### Results for crystals with the zinc-blende structure: lattice parameter a, elastic constant C11, shear modulus and minimum direct gap

Calculated values of lattice parameter a, elastic constant C11, shear modulus and minimum direct gap for 6 crystals with the zinc-blende structure are given below. All runs used LDA in GPAW.

| crystal | a (Å) | C11 (GPa) | shear modulus (GPa) | minimum direct gap (eV) |
|---|---|---|---|---|
| CdS | 5.75 | 82.7 | 18.74 | 0.9 |
| TiC | 4.65 | 202.5 | 32.90 | 0.3 |
| GaAs | 5.63 | 118.0 | 44.61 | 0.5 |
| GaP | 5.44 | 141.7 | 53.08 | 1.8 |
| GaN | 4.52 | 294.2 | 104.93 | 1.8 |
| GeC | 4.54 | 346.7 | 157.02 | 3.7 |

A higher shear modulus tended to go with a higher elastic constant C11 in this table. GaAs and TiC were one exception. Although GaAs had the higher shear modulus (44.61 GPa, against 32.90 GPa for TiC), its elastic constant C11 of 118.0 GPa was lower than the 202.5 GPa of TiC. Series: GaN 104.93 GPa, GaP 53.08 GPa, GaAs 44.61 GPa. Down the group, the shear modulus fell at each step. The shear modulus was highest for GeC (157.02 GPa) and lowest for CdS (18.74 GPa).